Crystals with the fluorite structure: minimum direct gap and lattice parameter a

The table lists 8 crystals with the fluorite structure with their minimum direct gap and lattice parameter a. All values were calculated with WC in SIESTA 5.4.2.

| crystal | minimum direct gap (eV) | a (Å) |
|---|---|---|
| CdF2 | 3.5 | 5.357 |
| BaF2 | 7.0 | 6.144 |
| SiO2 | 1.8 | 4.573 |
| ZrO2 | 3.7 | 5.080 |
| TiO2 | 1.8 | 4.792 |
| CaF2 | 7.5 | 5.431 |
| HfO2 | 3.7 | 5.041 |
| PbF2 | 4.4 | 5.909 |

Crystals with a larger lattice parameter a mostly have a larger minimum direct gap as well. There are exceptions. HfO2 and CdF2 are a counterexample. With 5.357 Å against 5.041 Å, CdF2 has the larger lattice parameter a. But its minimum direct gap is smaller: 3.5 eV, against 3.7 eV for HfO2. Of the crystals here, 4 contain oxygen. For them the mean minimum direct gap is 2.8 eV, against 5.6 eV for the others.